This table brings together the lattice parameter a and elastic constant C33 of 11 crystals of space group P3m1 that contain carbon. The numbers come from calculations with PBEsol in GPAW 26.7.0.

\begin{tabular}{lrr}
\hline
crystal & a (Å) & C33 (GPa) \\
\hline
SiPbC2 & 3.3759 & 366.33 \\
TiSi3C4 & 3.1402 & 409.76 \\
NbSiC2 & 3.2075 & 366.65 \\
Al2CS & 3.4349 & 170.81 \\
ZrGeC2 & 3.4456 & 209.86 \\
Si3PbC4 & 3.2264 & 452.19 \\
VMo2SiC4 & 3.3111 & 211.64 \\
Ge2PbC3 & 3.3907 & 352.47 \\
Si3GeC4 & 3.1221 & 517.64 \\
HfMo2SiC4 & 3.3647 & 264.68 \\
TiMo2SiC4 & 3.3113 & 233.78 \\
\hline
\end{tabular}

The lattice parameter a and the elastic constant C33 pull in opposite directions. A larger lattice parameter a usually means a lower elastic constant C33. Compare SiPbC2 with VMo2SiC4: the lattice parameter a is larger for SiPbC2 (3.3759 Å against 3.3111 Å), while the elastic constant C33 is higher (366.33 GPa against 211.64 GPa).